Worked example with crystals of space group I4/m and their density and volume per atom

We calculated the density and volume per atom for 13 crystals of space group I4/m and collected the results in the table below. The method was PBE, and the program was VASP. Unlike the other columns, the mean atomic mass needed no calculation. We worked it out from the formula.

| crystal | density (g/cm³) | mean atomic mass (u) | volume per atom (Å³) |
|---|---|---|---|
| Mg2S | 2 | 27 | 20.1 |
| TiO2 | 4 | 27 | 12.1 |
| SnP4 | 4 | 49 | 20.5 |
| ZrC4 | 5 | 28 | 9.8 |
| AsSe4 | 5 | 78 | 26.0 |
| Cd2Se5 | 5 | 89 | 28.0 |
| MgZn4O | 6 | 50 | 15.0 |
| Sn4P | 7 | 101 | 25.5 |
| Cd4Te | 8 | 115 | 25.3 |
| Hf4Si | 12 | 148 | 20.3 |
| IrRu4 | 14 | 119 | 14.0 |
| Ta4In | 15 | 168 | 19.1 |
| Ir4Ru | 20 | 174 | 14.4 |

Next we compared the mean atomic mass with the density. Crystals with a higher mean atomic mass mostly had a higher density as well, though not in every case. The trend did not hold for every pair. Cd2Se5 had the higher mean atomic mass (89 u against 50 u), yet its density (5 g/cm³) was lower than that of MgZn4O (6 g/cm³). At first it may seem odd that Cd2Se5 was less dense than MgZn4O while having heavier atoms. The explanation was the space each atom occupied, 28.0 Å³ for Cd2Se5 against 15.0 Å³ for MgZn4O. Density is mean atomic mass divided by volume per atom, and here the volume won. The highest density in the table belonged to Ir4Ru, with 20 g/cm³, and the lowest to Mg2S, with 2 g/cm³.